For 8 films with (010) faces we give the minimum direct gap, ionisation energy and electron affinity. All values were computed with HSE06 using VASP 6.6.1. Before these calculations, the structures were relaxed with LDA.

\begin{tabular}{lrrrrr}
\hline
crystal & crystal structure & film & minimum direct gap (eV) & ionisation energy (eV) & electron affinity (eV) \\
\hline
TiO2(010) & Pnma & 9.2 Å & 4.78 & 8.378 & 3.730 \\
BiSeI(010) & Pnma & 4.2 Å & 2.70 & 6.579 & 3.954 \\
KNO3(010) & Pnma & 10.6 Å & 4.48 & 7.549 & 3.067 \\
BaZn2As2(010) & Pnma & 8.4 Å & 1.47 & 4.008 & 2.535 \\
Os2P2NCl(010) & Pc & 5.6 Å & 1.25 & 5.431 & 4.674 \\
In3As2P(010) & Imm2 & 19.0 Å & 1.40 & 5.283 & 3.885 \\
Bi3SbTe5Se(010) & Cm & 8.6 Å & 0.91 & 4.937 & 4.157 \\
AlIn2As2P(010) & Cm & 4.1 Å & 2.52 & 5.788 & 3.375 \\
\hline
\end{tabular}

Crystals with a higher ionisation energy mostly have a larger minimum direct gap as well. The tendency does not hold for Os2P2NCl(010) and BaZn2As2(010). Although Os2P2NCl(010) has the higher ionisation energy of the two (5.431 eV, 4.008 eV), its minimum direct gap of 1.25 eV is smaller than the 1.47 eV of BaZn2As2(010). The minimum direct gap ranges from 0.91 eV for Bi3SbTe5Se(010) to 4.78 eV for TiO2(010).